Maximum gap near the Fermi level and maximum atomic spin moment for a set of point defects in crystals that contain silicon

The following 9 point defects in crystals that contain silicon were calculated with PBE+D3(BJ) in Quantum ESPRESSO 7.5, and the table gives their maximum gap near the Fermi level and maximum atomic spin moment. Geometry relaxation had been carried out with PBEsol and was not repeated here.

| crystal | crystal structure | defect | max. gap near the Fermi level (eV) | max. spin moment of an atom (μB) |
|---|---|---|---|---|
| SiGeSn2O8 | I-4 | Sn vacancy (8-fold site), cell of 23 atoms | 1.5 | 0.426 |
| K2SiF6 | Fm-3m | F vacancy, cell of 35 atoms | 4.8 | 0.093 |
| Si3N4 | P31c | Sb-doped, cell of 28 atoms | 1.6 | 0.136 |
| In2Si2O7 | C2/m | 14.3% N | 1.2 | 0.472 |
| Zn2SiO4 | I-42d | Zn vacancy, cell of 27 atoms | 3.0 | 0.182 |
| SiGeO4 | C222_1 | In-doped, cell of 24 atoms | 4.0 | 0.146 |
| Si3Ge3N8 | R3 | N vacancy (next to 2 Ge and 1 Si), cell of 27 atoms | 0.9 | 0.070 |
| Si2GeN4 | Pm | Ge vacancy (site 1 of 2), cell of 27 atoms | 2.8 | 0.662 |
| Si2N2O | Cmc2_1 | Sb-doped, cell of 30 atoms | 2.3 | 0.183 |

Within this set, the maximum gap near the Fermi level does not follow the maximum atomic spin moment in any evident way. The largest maximum atomic spin moment in the table belongs to the Ge vacancy in Si2GeN4 (0.662 μB), the smallest to the N vacancy in Si3Ge3N8 (0.070 μB).